The table below lists the change in volume per atom, maximum gap near the Fermi level and substitution energy of 15 cadmium-doped crystals, calculated with PBE in VASP 6.6.1.

| crystal | crystal structure | defect | change in volume (%) | max. gap near the Fermi level (eV) | substitution energy (eV) |
|---|---|---|---|---|---|
| InAlN2 | Pmc2_1 | Cd-doped, +0.8% biaxial strain in the (001) plane, cell of 32 atoms | 0.4 | 1.1 | 2.168 |
| Tl2PdCl4 | P4/mmm | Cd-doped, cell of 28 atoms | −2.7 | 1.1 | 1.025 |
| Mg3Zn5O8 | Imm2 | Cd-doped, cell of 32 atoms | 2.2 | 1.3 | 3.545 |
| Al7As6P | Imm2 | Cd-doped, cell of 28 atoms | 1.5 | 1.4 | 1.598 |
| Zn6SeS5 | P3m1 | Cd-doped, cell of 36 atoms | 1.5 | 1.4 | 0.428 |
| AlGaIn2O6 | R3 | Cd-doped, cell of 40 atoms | 3.2 | 1.5 | 6.552 |
| ZnBeO2 | P3m1 | Cd-doped, cell of 36 atoms | 2.1 | 1.9 | 1.787 |
| Al2GaN3 | P3m1 | Cd-doped, cell of 48 atoms | 1.5 | 2.4 | 3.993 |
| NaLiN2O6 | R-3 | Cd-doped, cell of 40 atoms | 4.2 | 2.5 | 3.419 |
| Li2S | antifluorite | Cd-doped, cell of 48 atoms | 3.1 | 2.7 | 3.381 |
| Sc2GaInO6 | R3 | Cd-doped, cell of 40 atoms | 2.5 | 2.7 | 3.702 |
| K2NaCl3 | P-3m1 | Cd-doped, cell of 24 atoms | 1.9 | 2.8 | 3.009 |
| LiNbO3 | R3c | Cd-doped, cell of 40 atoms | 2.8 | 3.0 | 3.838 |
| Al3InO6 | R3 | Cd-doped, cell of 40 atoms | 0.4 | 3.3 | 2.916 |
| Al3GaO6 | R-3 | Cd-doped, cell of 40 atoms | 2.8 | 3.8 | 4.418 |

We can see a general tendency here: where the change in volume per atom is larger, the substitution energy is mostly higher as well. Looking closely, Cd-doped Li2S and Cd-doped Al2GaN3 do not fit the pattern. The change in volume per atom is 3.1 % for Cd-doped Li2S and 1.5 % for Cd-doped Al2GaN3, while the substitution energy is 3.381 eV for Cd-doped Li2S and 3.993 eV for Cd-doped Al2GaN3, so the substitution energy of Cd-doped Li2S is lower. Among the crystals, 4 contain gallium. Their substitution energy averages 4.666 eV, and that of the others averages 2.465 eV. Of the crystals in the table, Cd-doped AlGaIn2O6 has the highest substitution energy, 6.552 eV, and Cd-doped Zn6SeS5 the lowest, 0.428 eV.

We treat the defects as neutral, with energies that refer to exchanging atoms with the pure elements.